The table lists the formation energy and c-axis lattice thermal conductivity at 300 K of 8 crystals that contain gallium, calculated with PBEsol in VASP 6.6.1. Mean atomic mass is determined by the formula and was not computed.

| crystal | structure | formation energy (eV/atom) | mean atomic mass (u) | c-axis lattice thermal conductivity at 300 K (W/(m K)) |
|---|---|---|---|---|
| Al2GaInN4 | I-4 | -0.885 | 36.82 | 55.37 |
| Zn2GaIn3O8 | R-3m | -1.647 | 48.07 | 14.81 |
| Al4GaAs5 | I-4 | -0.409 | 55.23 | 39.78 |
| Ga2SbP | P-4m2 | -0.190 | 73.05 | 20.86 |
| Al3Ga3Sb5As | P3m1 | -0.132 | 81.15 | 12.94 |
| Ga3B2Sb5 | R3m | 0.227 | 83.96 | 11.69 |
| Al2GaInSb4 | P3m1 | -0.078 | 90.69 | 8.79 |
| AlGaBi2 | R3m | 0.082 | 128.67 | 12.41 |

The c-axis lattice thermal conductivity at 300 K of Al2GaInN4, 55.37 W/(m K), is the maximum of the set. The minimum, 8.79 W/(m K), belongs to Al2GaInSb4. Crystals with a higher c-axis lattice thermal conductivity at 300 K tend to have a lower mean atomic mass. Al4GaAs5 deviates from this trend: its c-axis lattice thermal conductivity at 300 K (39.78 W/(m K)) exceeds that of Zn2GaIn3O8 (14.81 W/(m K)), yet its mean atomic mass (55.23 u) is higher than that of Zn2GaIn3O8 (48.07 u). Mean c-axis lattice thermal conductivity at 300 K: 13.57 W/(m K) for the 4 crystals that contain antimony, 30.59 W/(m K) for the rest.